Calculated volume per atom and density for crystals that contain molybdenum

This page collects 17 crystals that contain molybdenum together with their volume per atom and density, which we calculated with MACE-MPA-0 using MACE. While the other values are calculated, the mean atomic mass is read off from the composition given by the formula.

| crystal | volume per atom (Å³) | density (g/cm³) | mean atomic mass (u) |
|---|---|---|---|
| MgMoH2O5 (P-1) | 12.597 | 2.962 | 22 |
| MnZnAl9Mo (P-6m2) | 16.015 | 3.967 | 38 |
| TaVMoO8 (Cm) | 13.942 | 4.936 | 41 |
| ReWMo2O12 (I4mm) | 14.418 | 5.427 | 47 |
| WMoO6 (I4/mmm) | 14.326 | 5.445 | 47 |
| W3MoO12 (P4mm) | 14.501 | 6.008 | 52 |
| TiMoCS (P-6m2) | 12.516 | 6.232 | 47 |
| MoSiGe (P3_212) | 14.393 | 7.563 | 66 |
| MoP (I4_1md) | 13.819 | 7.626 | 63 |
| Ga2FeMoGe2 (P-4m2) | 15.632 | 7.728 | 73 |
| Nb4Mo2C3N3 (P3m1) | 10.809 | 8.214 | 53 |
| Nb3Mo (Fm-3m) | 17.525 | 8.875 | 94 |
| Mo3P (I-42m) | 14.269 | 9.276 | 80 |
| FeMo (P4/mmm) | 13.573 | 9.286 | 76 |
| Hf2Mo3N5 (R-3m) | 11.039 | 10.753 | 71 |
| TaMo2 (Fmmm) | 16.495 | 12.512 | 124 |
| Re3Mo (P-6m2) | 15.364 | 17.687 | 164 |

Crystals with a higher mean atomic mass mostly have a higher density as well, although the trend is not strict. Nb3Mo and Hf2Mo3N5 break the pattern: Nb3Mo has the higher mean atomic mass of the two (94 u versus 71 u), and still its density (8.875 g/cm³) is lower than that of Hf2Mo3N5 (10.753 g/cm³).

The comparison between Nb3Mo and Hf2Mo3N5 shows that heavier atoms do not guarantee a higher density. In Nb3Mo the volume per atom is 17.525 Å³ against 11.039 Å³, which is enough to make it the less dense crystal, as density is mean atomic mass over volume per atom. Re3Mo shows the highest density in this set, 17.687 g/cm³, and MgMoH2O5 the lowest, 2.962 g/cm³. Taken as a group, the 5 crystals that contain oxygen have a mean density of 4.956 g/cm³, the others one of 9.143 g/cm³.